Here we collect 8 films with (11-20) faces and list their electron affinity, band gap and ionisation energy. All values were calculated with HSE06@PBE, using GPAW 26.7.0. The structures used here had already been relaxed with another method, PBE.

| crystal | crystal structure | film | electron affinity (eV) | band gap (eV) | ionisation energy (eV) |
|---|---|---|---|---|---|
| SrPbF4(11-20) | R-3m | 4.2 Å | 1.3 | 6.6 | 7.87 |
| Li2TaNbO6(11-20) | R-3 | 7.8 Å | 3.5 | 4.6 | 8.11 |
| RbLuSe2(11-20) | R-3m | 4.2 Å | 2.2 | 3.4 | 5.65 |
| MgZnCdTe3(11-20) | P3m1 | 4.5 Å | 3.0 | 3.0 | 6.07 |
| AlGa2AsP2(11-20) | P3m1 | 4.0 Å | 3.4 | 2.7 | 6.05 |
| GaAlAs2(11-20) | P3m1 | 8.1 Å | 3.5 | 2.2 | 5.71 |
| InP(11-20) | wurtzite | 8.4 Å | 3.7 | 2.0 | 5.77 |
| Al2InP3(11-20) | P3m1 | 6.0 Å | 4.7 | 1.3 | 6.01 |

- Of all the crystals listed, SrPbF4(11-20) has the largest band gap (6.6 eV) and Al2InP3(11-20) the smallest (1.3 eV).
- Here electron affinity and band gap tend to go in opposite directions: where the electron affinity is larger, the band gap is mostly smaller.
- Li2TaNbO6(11-20) and MgZnCdTe3(11-20) run against this: Li2TaNbO6(11-20) has the larger electron affinity (3.5 eV against 3.0 eV), yet its band gap is larger (4.6 eV against 3.0 eV).